### Band gaps of crystals with the wurtzite structure

The values in the table were obtained from PW91 calculations in VASP 6.6.1 and cover the band gaps of 6 crystals with the wurtzite structure. The calculations started from crystal structures that had been relaxed with PBEsol. Unlike the other columns, the mean atomic mass did not come from the calculations. It followed directly from the formula.

| crystal | band gap (eV) | mean atomic mass (u) |
|---|---|---|
| WN | 0.0 | 99 |
| BN | 5.2 | 12 |
| SiC | 2.3 | 20 |
| BeO | 7.7 | 13 |
| ZnO | 0.8 | 41 |
| VSe | 0.0 | 65 |

On the whole, the mean atomic mass was lower where the band gap was larger, although the tendency was not strict. Against this tendency, BeO had a larger band gap than BN (7.7 eV against 5.2 eV) but a mean atomic mass that was higher (13 u against 12 u).